Point defects in crystals that contain iron: density of states near the Fermi level and maximum atomic spin moment

The following values of density of states near the Fermi level and maximum atomic spin moment were obtained by calculation for 15 point defects in crystals that contain iron. All calculations used PBE as implemented in VASP.

```
crystal      crystal structure                                      defect  DOS within 0.4 eV of the Fermi level (states/eV per atom)  max. spin moment of an atom (μB)
Rb4FeSbCl12             P4/mmm  Cl vacancy (site 2 of 4), cell of 35 atoms                                                       0.24                               3.7
Fe5Co                     Cmmm                                      25% Ni                                                       0.97                               2.5
Fe2Ni3Pt3                 P4mm                                    16.7% Cu                                                       0.97                               3.1
FeGe                    P6/mmm  Ge vacancy (site 2 of 2), cell of 35 atoms                                                       0.78                               1.6
Fe3Co4Ni5                 Pmmm                                      20% Ga                                                       0.93                               2.7
TaFe2                 P6_3/mmc                  Nb-doped, cell of 36 atoms                                                       1.31                               1.4
FeSi2                   P4/mmm            B interstitial, cell of 25 atoms                                                       0.44                               0.2
Fe                         bcc            C interstitial, cell of 33 atoms                                                       0.88                               2.3
FePt3                   P4/mmm            N interstitial, cell of 33 atoms                                                       0.96                               3.3
Ba2TaFeO6               P4/mmm                Ba vacancy, cell of 29 atoms                                                       0.16                               3.7
Fe3CoNi8                  Cmmm  Ni vacancy (site 2 of 3), cell of 23 atoms                                                       0.84                               2.9
Mn6FeCu                   Pm-3                                    16.7% Hf                                                       1.35                               1.2
Fe5Ni4Pt                  Pmmm                                    12.5% Co                                                       0.82                               2.8
FeNi3               Cu3Au type                  Cr-doped, cell of 32 atoms                                                       0.93                               3.0
FeB                       Pnma            B interstitial, cell of 33 atoms                                                       0.76                               1.4
```

Within this set, the maximum atomic spin moment gives no clear indication of the density of states near the Fermi level.